Calculated band gaps for crystals of space group Cm

Calculations with PBE+D3(BJ), run in VASP, gave the band gaps of 14 crystals of space group Cm, which are listed in the table. The calculations started from crystal structures that had been relaxed with PBEsol. No calculation was needed for the mean atomic mass, which followed from the formula.

```
crystal	mean atomic mass (u)	band gap (eV)
AlIn3N4	53.4	0.42
Al4AsP3	34.5	1.46
In3Cu5O4	60.5	0.00
Al2GaSb2As	73.7	0.36
CdSn5O6	66.8	0.46
GaIn3As2P2	78.2	0.23
AlIn3P4	61.9	1.22
HgCdSe2	117.7	0.00
Mg5CdO6	27.5	2.19
Al5In2AsP6	44.7	1.50
In4AsP3	78.4	0.37
Al2SiGeO7	24.2	3.72
MgGeO3	29.0	0.25
AlIn3As4	83.9	0.21
```

Along AlIn3N4 0.42 eV, AlIn3P4 1.22 eV, AlIn3As4 0.21 eV, where only one element changed, going down its group, the band gap showed no steady rise or fall. Crystals with a larger band gap mostly had a lower mean atomic mass. Comparing AlIn3P4 with MgGeO3 went against the tendency: the band gap of AlIn3P4 was larger (1.22 eV against 0.25 eV), yet its mean atomic mass was higher (61.9 u against 29.0 u).